The values of surface energy and mean nearest-neighbour distance shown here for 8 films that contain titanium were obtained from calculations with MACE-MPA-0, run in MACE 0.3.16.

\begin{tabular}{lrrrr}
\hline
crystal & crystal structure & film & surface energy (J/m²) & mean nearest-neighbour distance (Å) \\
\hline
TiO2(001) & Pbcn & 7.4 Å & 0.94 & 1.8717 \\
TiSnO4(100) & I-4m2 & 7.7 Å & 0.62 & 1.9359 \\
TiN(001) & rock salt & 8.4 Å & 1.22 & 2.0531 \\
Ti2O(10-10) & CdI2 type & 15.3 Å & 2.07 & 2.1185 \\
ZrTiN2(010) & Pmmn & 4.5 Å & 1.40 & 2.1725 \\
Zr2TiN3(001) & Immm & 14.1 Å & 2.30 & 2.1812 \\
TiMo5(100) & P2/m & 11.0 Å & 3.30 & 2.6239 \\
TiNbSi2(100) & Immm & 5.4 Å & 2.00 & 2.6315 \\
\hline
\end{tabular}

Crystals with a larger mean nearest-neighbour distance tend to have a higher surface energy as well, though not in every case. The comparison of TiNbSi2(100) with Zr2TiN3(001) runs against the tendency: the mean nearest-neighbour distance of TiNbSi2(100) is larger (2.6315 Å against 2.1812 Å), whereas its surface energy is lower (2.00 J/m² against 2.30 J/m²). For TiMo5(100) and TiNbSi2(100), the mean nearest-neighbour distance is nearly equal (2.6239 Å against 2.6315 Å), whereas the surface energy differs markedly (3.30 J/m² against 2.00 J/m²). Among these crystals, TiMo5(100) has the highest surface energy, 3.30 J/m², and TiSnO4(100) has the lowest, 0.62 J/m². Among the 3 crystals that contain oxygen, the surface energy averages 1.21 J/m². For the remaining crystals, the average is 2.04 J/m².